Calculated band gap and effective hole mass of crystals that contain germanium

This table gives calculated band gap and effective hole mass for 8 crystals that contain germanium. The method is LDA, and the calculations were done in FLEUR. The crystal structures were relaxed beforehand with r2SCAN+rVV10. The mean atomic mass is taken from the formula of each crystal. It is not a result of the calculations.

<table>
<tr><th>crystal</th><th>structure</th><th>band gap (eV)</th><th>hole mass (mₑ)</th><th>mean atomic mass (u)</th></tr>
<tr><td>Ge2BiSbTe5</td><td>P3m1</td><td>0.480</td><td>0.1</td><td>123.8</td></tr>
<tr><td>GeBiSbTe4</td><td>R3m</td><td>0.453</td><td>0.1</td><td>130.5</td></tr>
<tr><td>ScGe2SbTe5</td><td>P3m1</td><td>0.439</td><td>0.2</td><td>105.6</td></tr>
<tr><td>GeSnBi4Te8</td><td>C2/m</td><td>0.466</td><td>0.2</td><td>146.3</td></tr>
<tr><td>Ge2Bi2Se5</td><td>P-3m1</td><td>0.335</td><td>0.2</td><td>106.5</td></tr>
<tr><td>Ge2Sb2S5</td><td>P-3m1</td><td>0.347</td><td>0.3</td><td>61.0</td></tr>
<tr><td>Sc4GeTe7</td><td>P-3m1</td><td>0.428</td><td>0.4</td><td>95.5</td></tr>
<tr><td>Ge2OF2</td><td>C2/m</td><td>3.032</td><td>0.9</td><td>39.9</td></tr>
</table>

There is a broad trend in the table. A higher mean atomic mass tends to go with a smaller effective hole mass, though not in every case. Not every crystal fits. GeSnBi4Te8 has the higher mean atomic mass (146.3 u, against 123.8 u for Ge2BiSbTe5) but the larger effective hole mass (0.2 mₑ, against 0.1 mₑ). Splitting the table helps here. The 4 crystals that contain bismuth have a mean effective hole mass of 0.2 mₑ, the others one of 0.5 mₑ.